**Substitution energy, change in volume per atom and distance to the site's neighbours of point defects in crystals that contain nitrogen**

Below are 9 point defects in crystals that contain nitrogen with their substitution energy, change in volume per atom and distance to the site's neighbours. We computed them with PET-OMat-S, using UPET.

| crystal | crystal structure | defect | substitution energy (eV) | change in volume (%) | mean distance to neighbours (Å) |
|---|---|---|---|---|---|
| Si2GeN4 | Pm | Ce-doped, cell of 42 atoms | 1.6 | 4.133 | 2.1674 |
| Y2C3N6 | C2/m | Ge-doped, cell of 33 atoms | 5.7 | 5.172 | 1.7602 |
| NbVN2 | Pmm2 | Cr-doped, cell of 32 atoms | 1.5 | -0.417 | 2.1194 |
| TaNb3N4 | P-6m2 | Mo-doped, cell of 32 atoms | 1.3 | -0.467 | 2.2123 |
| HgSiN2 | R3m | In-doped, cell of 28 atoms | 1.3 | 3.374 | 2.0601 |
| B3PN2 | P3m1 | Si-doped, cell of 24 atoms | 1.2 | -0.539 | 1.9519 |
| TaNbN2 | P-6m2 | V-doped, cell of 36 atoms | 0.1 | -0.979 | 2.1734 |
| Ta3Nb5N8 | Pm | Bi-doped, cell of 32 atoms | 6.0 | 2.665 | 2.4057 |
| Al3PN2 | P3m1 | Fe-doped, cell of 36 atoms | 2.6 | 0.061 | 2.0899 |

Of all crystals here, Bi-doped Ta3Nb5N8 has the highest substitution energy (6.0 eV) and V-doped TaNbN2 the lowest substitution energy (0.1 eV). A higher substitution energy tends to go with a larger change in volume per atom. Compare Bi-doped Ta3Nb5N8 and Ce-doped Si2GeN4. Bi-doped Ta3Nb5N8 has a higher substitution energy (6.0 eV, against 1.6 eV for Ce-doped Si2GeN4), but a smaller change in volume per atom (2.665 %, against 4.133 %).